The table below lists the maximum atomic spin moment and gap between filled and empty levels of 6 point defects in crystals that contain manganese, all calculated with PBE in SIESTA.

<table>
<tr><th>crystal</th><th>crystal structure</th><th>defect</th><th>max. spin moment of an atom (μB)</th><th>gap between filled and empty levels (eV)</th></tr>
<tr><td>MnO2</td><td>P4_2nm</td><td>Pb-doped, cell of 36 atoms</td><td>2.569</td><td>0.337</td></tr>
<tr><td>MnO</td><td>R-3m</td><td>O vacancy, cell of 27 atoms</td><td>4.323</td><td>0.674</td></tr>
<tr><td>MnSe</td><td>R-3m</td><td>Mn interstitial, cell of 29 atoms</td><td>4.367</td><td>0.000</td></tr>
<tr><td>K3Mn2Cl7</td><td>I4/mmm</td><td>Cl vacancy (site 3 of 3), cell of 23 atoms</td><td>4.378</td><td>0.000</td></tr>
<tr><td>Na4Li2MnCl8</td><td>I4/mmm</td><td>middle pair of Br dopants, cell of 30 atoms</td><td>4.533</td><td>2.633</td></tr>
<tr><td>MnZnS2</td><td>P3m1</td><td>25% Cu</td><td>4.613</td><td>0.000</td></tr>
</table>

In this table, knowing the maximum atomic spin moment of a crystal said little about its gap between filled and empty levels. Na4Li2MnCl8 (middle pair of Br dopants) and MnZnS2 with 25% Cu had nearly the same maximum atomic spin moment (4.533 μB and 4.613 μB) but clearly different values of gap between filled and empty levels (2.633 eV and 0.000 eV). MnZnS2 with 25% Cu came out with the largest maximum atomic spin moment (4.613 μB), while Pb-doped MnO2 had the smallest maximum atomic spin moment (2.569 μB).